We calculated the minimum optical phonon frequency and Poisson's ratio for 15 crystals of space group Cm using rigid-ion Morse in LAMMPS, and the results are gathered in the table.

```json
[
  {"crystal": "MgCo3O4", "min. optical phonon at Γ (cm⁻¹)": 114, "Poisson's ratio": 0.373},
  {"crystal": "MgZnSn2O6", "min. optical phonon at Γ (cm⁻¹)": 110, "Poisson's ratio": 0.323},
  {"crystal": "MnZn5O6", "min. optical phonon at Γ (cm⁻¹)": 88, "Poisson's ratio": 0.385},
  {"crystal": "MgZnAl4O8", "min. optical phonon at Γ (cm⁻¹)": 115, "Poisson's ratio": 0.416},
  {"crystal": "Mg2Zn3O5", "min. optical phonon at Γ (cm⁻¹)": 117, "Poisson's ratio": 0.385},
  {"crystal": "Zn5CoO6", "min. optical phonon at Γ (cm⁻¹)": 97, "Poisson's ratio": 0.380},
  {"crystal": "Mg2TiSiO6", "min. optical phonon at Γ (cm⁻¹)": 130, "Poisson's ratio": 0.280},
  {"crystal": "MgCo5O6", "min. optical phonon at Γ (cm⁻¹)": 79, "Poisson's ratio": 0.371},
  {"crystal": "MgZn6O7", "min. optical phonon at Γ (cm⁻¹)": 97, "Poisson's ratio": 0.385},
  {"crystal": "Mg4Zn3O7", "min. optical phonon at Γ (cm⁻¹)": 140, "Poisson's ratio": 0.251},
  {"crystal": "CaZrO3", "min. optical phonon at Γ (cm⁻¹)": 52, "Poisson's ratio": 0.347},
  {"crystal": "ZnCoO2", "min. optical phonon at Γ (cm⁻¹)": 96, "Poisson's ratio": 0.379},
  {"crystal": "MgZnO2", "min. optical phonon at Γ (cm⁻¹)": 121, "Poisson's ratio": 0.382},
  {"crystal": "MgGeO3", "min. optical phonon at Γ (cm⁻¹)": 100, "Poisson's ratio": 0.314},
  {"crystal": "Sc2SiGeO7", "min. optical phonon at Γ (cm⁻¹)": 110, "Poisson's ratio": 0.310}
]
```

In this table the minimum optical phonon frequency and the Poisson's ratio show no clear relation to each other. The highest Poisson's ratio in the table belongs to MgZnAl4O8, at 0.416. At the other end, Mg4Zn3O7 has the lowest Poisson's ratio, at 0.251.